Crystals that contain oxygen: volume per atom, density and band gap

For 15 crystals that contain oxygen we have calculated the volume per atom, density and band gap with vdW-DF-C09, using SIESTA 5.4.2, and the results are collected in the following table. The mean atomic mass in the table is not a result of the calculations but follows directly from the formula.

| crystal | volume per atom (Å³) | mean atomic mass (u) | density (g/cm³) | band gap (eV) |
|---|---|---|---|---|
| CoPtSeO (R3m) | 13.73 | 87 | 10.550 | 0.00 |
| Ge3Pb5O8 (Imm2) | 17.83 | 86 | 8.044 | 0.73 |
| BaSrSeO (P4/mmm) | 26.65 | 80 | 4.983 | 1.77 |
| TiFeBi2O6 (R-3) | 12.12 | 62 | 8.459 | 0.00 |
| GeSnO2 (P4mm) | 15.79 | 56 | 5.872 | 0.55 |
| Ca3TaBiO7 (I4mm) | 15.94 | 52 | 5.399 | 0.00 |
| SrSnO3 (Imma) | 13.50 | 51 | 6.257 | 1.60 |
| NaTaO3 (cubic perovskite) | 12.34 | 50 | 6.779 | 2.17 |
| Ag2CO3 (P2_1/m) | 12.02 | 46 | 6.350 | 0.51 |
| LaTi2SbO6 (Cm) | 12.16 | 45 | 6.176 | 0.00 |
| Sr3LaTaAl3O12 (Amm2) | 11.46 | 43 | 6.197 | 0.00 |
| Mg2HfTiO6 (Fm-3m) | 12.17 | 37 | 5.061 | 1.25 |
| Ca2Fe2S2OF2 (I4/mmm) | 13.98 | 34 | 4.091 | 0.00 |
| V2AgHO6 (R3) | 10.53 | 31 | 4.835 | 1.09 |
| MgCr2O4 (Cmcm) | 9.20 | 27 | 4.957 | 1.34 |

In most cases, a crystal with a higher mean atomic mass also has a larger volume per atom, though this should be read as a tendency rather than a strict rule. Looking closely, TiFeBi2O6 and Ca2Fe2S2OF2 do not fit the pattern. The mean atomic mass is 62 u for TiFeBi2O6 and 34 u for Ca2Fe2S2OF2, while the volume per atom is 12.12 Å³ for TiFeBi2O6 and 13.98 Å³ for Ca2Fe2S2OF2, so the volume per atom of TiFeBi2O6 is smaller. A further exception appears when we compare CoPtSeO with Ca3TaBiO7. Although CoPtSeO has a higher mean atomic mass than Ca3TaBiO7, 87 u as opposed to 52 u, its volume per atom is smaller, at 13.73 Å³ compared with 15.94 Å³. The volume per atom is largest for BaSrSeO, where it reaches 26.65 Å³, and smallest for MgCr2O4, where it comes to 9.20 Å³.

We should keep in mind that such calculations say nothing about whether every one of these crystals can be made. Some of them are known only on paper.